### Values of Poisson's ratio, elastic constant C44 and elastic constant C12 across crystals with the rock-salt structure that contain bismuth

For 8 crystals with the rock-salt structure that contain bismuth, the Poisson's ratio, elastic constant C44 and elastic constant C12 were calculated with PET-OMat-S using UPET and are given below.

```
crystal  Poisson's ratio  C44 (GPa)  C12 (GPa)
BiSe               0.407       1.25       29.8
PbBi               0.358       5.50       17.6
SnBi               0.362       6.93       23.5
LaBi               0.290      12.84       14.1
TbBi               0.288      15.03       16.2
LuBi               0.281      16.02       16.9
YBi                0.281      16.15       16.9
ScBi               0.301      16.16       23.2
```

- Going down the group for the varied element, the Poisson's ratio changes direction along the way (ScBi 0.301, YBi 0.281, LaBi 0.290).
- A higher elastic constant C12 mostly goes with a higher Poisson's ratio.
- Compared with LaBi, LuBi has a higher elastic constant C12, 16.9 GPa against 14.1 GPa, and nevertheless a lower Poisson's ratio, 0.281 against 0.290.